### Gallium-doped crystals: distance to the site's neighbours, change in volume per atom and substitution energy

Here we give the distance to the site's neighbours, change in volume per atom and substitution energy of 12 gallium-doped crystals. The values come from SevenNet-0 calculations in SevenNet.

<table>
<tr><th>crystal</th><th>crystal structure</th><th>defect</th><th>mean distance to neighbours (Å)</th><th>change in volume (%)</th><th>substitution energy (eV)</th></tr>
<tr><td>Ca2Mg3Si</td><td>R-3m</td><td>Ga-doped, cell of 24 atoms</td><td>2.99</td><td>0.83</td><td>-0.21</td></tr>
<tr><td>Li9Al4</td><td>C2/m</td><td>Ga-doped, cell of 26 atoms</td><td>2.92</td><td>-0.52</td><td>-0.38</td></tr>
<tr><td>Zn3CdHg4Te8</td><td>R3m</td><td>Ga-doped, cell of 48 atoms</td><td>2.71</td><td>-0.62</td><td>-0.42</td></tr>
<tr><td>MgCdS2</td><td>R-3m</td><td>Ga-doped, cell of 28 atoms</td><td>2.63</td><td>-0.90</td><td>0.46</td></tr>
<tr><td>InAs</td><td>wurtzite</td><td>Ga-doped, cell of 36 atoms</td><td>2.53</td><td>-1.16</td><td>-0.19</td></tr>
<tr><td>FeCo2Ni</td><td>P4/mmm</td><td>Ga-doped, cell of 32 atoms</td><td>2.53</td><td>1.47</td><td>-0.18</td></tr>
<tr><td>GeSn</td><td>zinc blende</td><td>Ga-doped, cell of 32 atoms</td><td>2.52</td><td>-1.82</td><td>-0.20</td></tr>
<tr><td>Ba2SnO4</td><td>Pbam</td><td>Ga-doped, cell of 28 atoms</td><td>2.37</td><td>7.86</td><td>0.18</td></tr>
<tr><td>ZnCr2S4</td><td>spinel</td><td>Ga-doped, cell of 28 atoms</td><td>2.34</td><td>0.53</td><td>0.26</td></tr>
<tr><td>SiC</td><td>Imm2</td><td>Ga-doped, cell of 30 atoms</td><td>2.06</td><td>1.11</td><td>0.24</td></tr>
<tr><td>Al2O3</td><td>R-3c</td><td>Ga-doped, cell of 40 atoms</td><td>2.00</td><td>0.87</td><td>3.02</td></tr>
<tr><td>SiO2</td><td>I-42d</td><td>Ga-doped, +1% biaxial strain in the (001) plane, cell of 24 atoms</td><td>1.82</td><td>2.45</td><td>5.22</td></tr>
</table>

In most cases, a crystal with a higher substitution energy has a smaller distance to the site's neighbours. This is a tendency, not a law. Compare Ga-doped MgCdS2 and Ga-doped GeSn: substitution energy 0.46 eV and -0.20 eV, distance to the site's neighbours 2.63 Å and 2.52 Å. Here the crystal with the higher substitution energy has the larger distance to the site's neighbours, against the trend. Ga-doped Ca2Mg3Si and Ga-doped Zn3CdHg4Te8 also break the trend. The substitution energy of Ga-doped Ca2Mg3Si is higher, at -0.21 eV against -0.42 eV. But the distance to the site's neighbours of Ga-doped Ca2Mg3Si is larger, at 2.99 Å against 2.71 Å. These are neutral defects. The energies are given for atoms exchanged with the pure elements.